Films with (11-20) faces: calculated ionisation energy, minimum direct gap and electron affinity

The table below lists the calculated ionisation energy, minimum direct gap and electron affinity of 16 films with (11-20) faces. All values were obtained with optB88-vdW in SIESTA. The calculations start from structures that had already been relaxed with PBEsol.

| crystal | crystal structure | film | ionisation energy (eV) | minimum direct gap (eV) | electron affinity (eV) |
|---|---|---|---|---|---|
| ZrSiC2(11-20) | R3m | 6.6 Å | 3.570 | 0.85 | 2.87 |
| SrZrBi2(11-20) | R-3m | 4.3 Å | 4.044 | 0.79 | 3.26 |
| SrCa4S5(11-20) | R-3m | 8.1 Å | 4.324 | 2.52 | 2.00 |
| Pb2SeS(11-20) | P3m1 | 4.2 Å | 4.851 | 1.58 | 3.56 |
| GaInSbAs(11-20) | P3m1 | 8.6 Å | 4.958 | 1.08 | 3.88 |
| GaIn2As3(11-20) | P3m1 | 6.3 Å | 5.059 | 0.80 | 4.61 |
| Ga2InAs3(11-20) | P3m1 | 4.1 Å | 5.226 | 1.84 | 3.61 |
| MgZnPI(11-20) | P3m1 | 6.4 Å | 5.245 | 1.76 | 3.50 |
| InAgO2(11-20) | R-3m | 6.6 Å | 5.398 | 0.61 | 4.79 |
| GaIn2P3(11-20) | P3m1 | 4.1 Å | 5.440 | 2.07 | 3.62 |
| GaP(11-20) | wurtzite | 11.5 Å | 5.460 | 1.78 | 3.97 |
| Al2GaAs3(11-20) | P3m1 | 4.0 Å | 5.558 | 2.05 | 3.66 |
| ZnSiN2(11-20) | R3m | 4.6 Å | 5.631 | 1.50 | 4.56 |
| MgSe(11-20) | wurtzite | 10.5 Å | 6.470 | 3.03 | 3.44 |
| AlInO3(11-20) | R3c | 7.7 Å | 6.825 | 1.82 | 5.01 |
| BaNiF6(11-20) | – | 11 Å, F at the surface | 8.312 | 1.14 | 7.26 |

As a rule, though not without exceptions, a higher ionisation energy goes along with a larger electron affinity in this set. Compare MgSe(11-20) with GaIn2As3(11-20). The ionisation energy is higher for MgSe(11-20) (6.470 eV against 5.059 eV), but the electron affinity of MgSe(11-20) is smaller (3.44 eV against 4.61 eV). Of all the entries, BaNiF6(11-20) reaches the largest electron affinity, 7.26 eV, whereas SrCa4S5(11-20) shows the smallest, 2.00 eV.